In this exercise we examine 10 crystals that contain silicon. The table reports their Poisson's ratio, band gap, longitudinal speed of sound and density, each calculated with LDA as implemented in CP2K 2026.2.

| crystal | structure | Poisson's ratio | band gap (eV) | longitudinal speed of sound (km/s) | density (g/cm³) |
|---|---|---|---|---|---|
| Cd2SiGeAs4 | I-4 | 0.289 | 0.2 | 4.533 | 5.46 |
| CdSiAs2 | I-42d | 0.288 | 0.7 | 4.763 | 5.19 |
| Si3Sn2C | P3m1 | 0.262 | 0.0 | 5.703 | 4.62 |
| Zn2SiGeP4 | I-4 | 0.245 | 1.1 | 6.561 | 3.94 |
| Si3GeSn2 | Imm2 | 0.242 | 0.0 | 5.335 | 4.57 |
| SiGe4Sn5 | Cm | 0.229 | 0.0 | 4.370 | 5.66 |
| Si2Ge3Pb | Imm2 | 0.220 | 0.0 | 4.823 | 5.79 |
| ZrSiS | P4/nmm | 0.217 | 0.0 | 7.475 | 5.17 |
| Si3Ge | Cmcm | 0.215 | 0.4 | 7.380 | 3.25 |
| Si4Ge5Sn | I-4 | 0.210 | 0.5 | 5.834 | 4.54 |

A general tendency may be observed here: the higher the longitudinal speed of sound, the lower, as a rule, the density. Consider, as a counterexample, ZrSiS and Si4Ge5Sn. The longitudinal speed of sound is 7.475 km/s for ZrSiS and 5.834 km/s for Si4Ge5Sn, whereas the density is 5.17 g/cm³ and 4.54 g/cm³, so the density of ZrSiS is higher despite its higher longitudinal speed of sound.

The band gaps obtained with LDA usually fall below the measured values.